The following table contains calculated band gap and electron affinity for 18 films with (110) faces. The calculations used HSE03 as implemented in VASP. The crystal structures were relaxed beforehand with PBE, a different method from the one used for these values.

\begin{tabular}{lrrrr}
\hline
crystal & crystal structure & film & band gap (eV) & electron affinity (eV) \\
\hline
CsRbClF(110) & P4mm & 12.6 Å & 5.638 & 1.05 \\
RbKIBr(110) & P4/mmm & 14.1 Å & 4.788 & 1.61 \\
MgO(110) & rock salt & 22.5 Å & 3.239 & 2.36 \\
YScN2(110) & P4/mmm & 11.8 Å & 0.863 & 2.79 \\
AlN(110) & zinc blende & 6.2 Å & 3.412 & 3.04 \\
Li3As(110) & Fm-3m & 6.5 Å & 1.154 & 3.30 \\
Mg4SnPb(110) & – & 10 Å, Sn at the surface & 0.251 & 3.45 \\
Ga2SbP(110) & Pmn2\_1 & 10.7 Å & 1.347 & 3.79 \\
GePbSe2(110) & P4/mmm & 14.9 Å & 0.766 & 3.83 \\
GaSb(110) & zinc blende & 8.8 Å & 0.977 & 3.84 \\
Mg2As2O7(110) & C2/m & 15.5 Å & 4.816 & 3.92 \\
InCuTe2(110) & I-42d & 8.9 Å & 1.256 & 3.93 \\
BN(110) & zinc blende & 9.0 Å & 3.447 & 3.98 \\
InSb(110) & zinc blende & 14.1 Å & 0.811 & 3.98 \\
CdBiS2Br(110) & C2/m & 7.8 Å & 2.666 & 4.06 \\
ZnGeP2(110) & I-42d & 3.9 Å & 1.844 & 4.24 \\
Sb4Te3Se3(110) & C2/m & 14.0 Å & 0.868 & 4.32 \\
TiS2(110) & Pca2\_1 & 12.7 Å & 1.238 & 4.61 \\
\hline
\end{tabular}

The band gap is largest for CsRbClF(110), at 5.638 eV, and smallest for Mg4SnPb(110), at 0.251 eV. No clear relation between the electron affinity and the band gap is apparent in the table. InCuTe2(110) and BN(110) differ little in electron affinity, 3.93 eV compared with 3.98 eV, but considerably in band gap, 1.256 eV compared with 3.447 eV.